# Computed elastic constants C33 of crystals of space group P-3m1

Here are 9 crystals of space group P-3m1 with their elastic constants C33, calculated with r2SCAN using the unnamed code. Unlike the other columns, the mean atomic mass is simply worked out from the formula.

| crystal | C33 (GPa) | mean atomic mass (u) |
|---|---|---|
| TaNbN2 | 681.8 | 75.5 |
| Ta2NbP3 | 254.7 | 91.3 |
| MgCdS2 | 170.5 | 50.2 |
| BaCd2P2 | 99.7 | 84.8 |
| MgCdTe2 | 94.8 | 98.0 |
| Mg3Sb2 | 86.2 | 63.3 |
| Ga3Ag2 | 82.9 | 85.0 |
| Ag3IBr2 | 52.6 | 101.7 |
| LiAuB2C2 | 35.3 | 41.6 |

The elastic constant C33 and the mean atomic mass don't seem to be related in any clear way here. Of all the crystals here, TaNbN2 has the highest elastic constant C33 (681.8 GPa) and LiAuB2C2 the lowest (35.3 GPa).